For 6 crystals of four elements, the band gaps below were calculated with mBJ in VASP. Before these calculations, the crystal structures were relaxed with PBE. The formula alone fixes the mean atomic mass, so it is not a result of the calculations.

| crystal | structure | mean atomic mass (u) | band gap (eV) |
|---|---|---|---|
| Li2BiSbTe4 | Pmma | 106.88 | 0.0 |
| SnPb2TeS2 | I4mm | 120.80 | 1.2 |
| Ba2YNbO6 | Fm-3m | 55.25 | 3.8 |
| LiMnPO4 | Fdd2 | 22.41 | 3.9 |
| LiNbGeO5 | Pnma | 31.56 | 4.4 |
| Mg2SiCO6 | R32 | 18.47 | 6.6 |

Where the mean atomic mass is higher, the band gap tends to be smaller. SnPb2TeS2 and Li2BiSbTe4 go against it. Although the mean atomic mass of SnPb2TeS2 (120.80 u) is higher than that of Li2BiSbTe4 (106.88 u), its band gap (1.2 eV) is larger than the 0.0 eV of Li2BiSbTe4. Of these, Mg2SiCO6 has the largest band gap (6.6 eV) and Li2BiSbTe4 the smallest band gap (0.0 eV).